All values below are calculated results, not measurements: Fermi velocity and formation energy of 7 crystals that contain antimony, obtained with PBEsol using the unnamed code.

| crystal | structure | mean Fermi velocity (×10⁵ m/s) | formation energy (eV/atom) |
|---|---|---|---|
| CuPdSnSb | P3m1 | 9.12 | -0.28 |
| Cu2AgSb | P-6m2 | 8.49 | 0.19 |
| Au2SbCl | R3m | 6.73 | 0.06 |
| SrPtSb | P-6m2 | 6.23 | -0.93 |
| InBSb2 | P3m1 | 4.86 | 0.45 |
| CdGeSbP | R3m | 3.70 | 0.21 |
| NaSbTe2 | P4/mmm | 3.49 | -0.34 |

The highest formation energy in the table belongs to InBSb2 (0.45 eV/atom), the lowest to SrPtSb (-0.93 eV/atom). In this set, formation energy does not follow Fermi velocity in any clear way.